## Calculated density of states near the Fermi level and defect formation energy of point defects in crystals that contain platinum

Listed below are the density of states near the Fermi level and defect formation energy of 6 point defects in crystals that contain platinum, each computed at the PBE level with VASP.

| crystal | crystal structure | defect | DOS within 0.4 eV of the Fermi level (states/eV per atom) | defect formation energy (eV) |
|---|---|---|---|---|
| Al3CuPt | P-3m1 | Pt interstitial, cell of 31 atoms | 0.21 | −1.7 |
| LiIn2Pt | Heusler | Pt-on-In antisite, cell of 32 atoms | 0.29 | 0.0 |
| Pt2Si3 | P6_3/mmc | Pt-on-Si antisite (4-fold site), cell of 30 atoms | 0.30 | 1.6 |
| NiPtSiGe | P2_1/m | Pt vacancy, cell of 31 atoms | 0.37 | 2.0 |
| PtSn | NiAs type | Sn-on-Pt antisite, cell of 32 atoms | 0.41 | 1.0 |
| HfPtBi | I4mm | Hf interstitial, cell of 28 atoms | 0.63 | 2.0 |

Crystals with a higher defect formation energy generally had a higher density of states near the Fermi level, although the trend was not strict. For the Pt-on-Si antisite in Pt2Si3 and the Sn-on-Pt antisite in PtSn, the relation was reversed: the Pt-on-Si antisite in Pt2Si3 had the higher defect formation energy (1.6 eV, compared with 1.0 eV), yet its density of states near the Fermi level (0.30 states/eV per atom) was lower than that of the Sn-on-Pt antisite in PtSn (0.41 states/eV per atom). The density of states near the Fermi level was highest for the Hf interstitial in HfPtBi (0.63 states/eV per atom) and lowest for the Pt interstitial in Al3CuPt (0.21 states/eV per atom).

Each defect was neutral, and its energy was computed for atoms exchanged with the pure elements.